Crystals of four elements compared by volume per atom, formation energy and maximum atomic spin moment

This entry covers 7 crystals of four elements. Their volume per atom, formation energy and maximum atomic spin moment were calculated with PBE+U, using VASP 6.6.1.

```
crystal              volume per atom (Å³)  formation energy (eV/atom)  max. spin moment of an atom (μB)
Rb2Ni2Ge2O7 (P-31m)                 12.96                      -1.794                              1.80
CrCo4SiO8 (C2)                      10.26                      -1.828                              2.70
Li2NbMn3O8 (Cc)                     10.95                      -2.374                              3.86
MgMnPtO4 (Imma)                     11.87                      -1.935                              4.55
VMnP2O8 (P2_1/m)                    12.50                      -2.568                              4.62
Sr3MnSi5O14 (P321)                  13.06                      -3.238                              4.63
NaEu2AlP3 (C2/m)                    23.65                      -0.920                              6.73
```

Of all entries, NaEu2AlP3 shows the highest formation energy (-0.920 eV/atom). The lowest formation energy belongs to Sr3MnSi5O14 (-3.238 eV/atom). Knowing the formation energy of a crystal in this table says little about its maximum atomic spin moment. Split the table into the 4 crystals that contain manganese and the rest. The mean formation energy is -2.529 eV/atom for the first group and -1.514 eV/atom for the second.